**Crystals of space group P3m1 that contain nitrogen: density and volume per atom**

The density and volume per atom tabulated here were calculated for 16 crystals of space group P3m1 that contain nitrogen. The calculations used PBEsol and were run in GPAW.

| crystal | density (g/cm³) | volume per atom (Å³) |
|---|---|---|
| B2PN | 3.180 | 8.7 |
| Sc5Al3N8 | 3.618 | 12.0 |
| GaAl3N4 | 3.948 | 10.9 |
| Al4In2PN5 | 4.504 | 13.5 |
| Al2InAsN2 | 4.765 | 15.8 |
| Ti3Al2MoN2 | 5.184 | 12.9 |
| Ti2CN | 5.215 | 9.7 |
| Ga3AlN4 | 5.267 | 11.5 |
| InB3As2N2 | 5.515 | 12.2 |
| Al3In3Sb2N4 | 5.661 | 17.7 |
| CdSiN2 | 5.821 | 12.0 |
| ScIn3N4 | 6.138 | 15.1 |
| Ti2Nb3VN6 | 7.223 | 9.8 |
| ScZr2Hf2AlN2 | 7.968 | 16.7 |
| ZrHfTiN3 | 9.159 | 10.9 |
| ZrNb2WN4 | 10.172 | 10.5 |

No clear relationship between the density and the volume per atom emerges from this table. Density is the mean atomic mass divided by the volume per atom. With mass in u and volume in Å³, multiplying by 1.6605 gives g/cm³. The 3 crystals that contain zirconium have a mean density of 9.100 g/cm³, against 5.080 g/cm³ for the rest. At 10.172 g/cm³, the density of ZrNb2WN4 exceeds that of every other entry, and at 3.180 g/cm³, the density of B2PN is below all the rest.